For 11 crystals that contain silver, I ran revPBE calculations in SIESTA and collected the Fermi velocity and density of states near the Fermi level in the table below. All geometries come from an earlier relaxation with PBEsol. The mean atomic mass is given by the composition, so it does not come out of the calculations.

```
crystal             mean atomic mass (u)  mean Fermi velocity (×10⁵ m/s)  DOS within 0.2 eV of the Fermi level (states/eV per atom)
TaAg3 (Cu3Au type)                 126.1                           2.206                                                        1.8
CoCuAgMo (F-43m)                    81.6                           2.008                                                        1.0
CoAgAu2 (C2/m)                     140.2                           2.916                                                        0.9
CoCuAg2 (P2/m)                      84.6                           3.101                                                        0.9
CoAg2 (CdI2 type)                   91.6                           3.894                                                        0.8
ScAg (CsCl type)                    76.4                           4.496                                                        0.8
CuAg2Ru (P3m1)                      95.1                           4.080                                                        0.8
NiAg3 (P-6m2)                       95.6                           5.257                                                        0.6
TiCuAg2 (P3m1)                      81.8                           4.506                                                        0.6
AgInTe2 (R3m)                      119.5                           6.277                                                        0.4
AlCuAg2 (P3m1)                      76.6                           8.846                                                        0.3
```

The Fermi velocity and the density of states near the Fermi level tend to move in opposite directions in this table. Compare TaAg3 with CoCuAgMo: at 2.206 ×10⁵ m/s against 2.008 ×10⁵ m/s, the Fermi velocity of TaAg3 is higher, while its density of states near the Fermi level of 1.8 states/eV per atom is higher than the 1.0 states/eV per atom of CoCuAgMo. Of these crystals, 4 contain cobalt. Their mean Fermi velocity is 2.980 ×10⁵ m/s, while the others have a mean of 5.095 ×10⁵ m/s.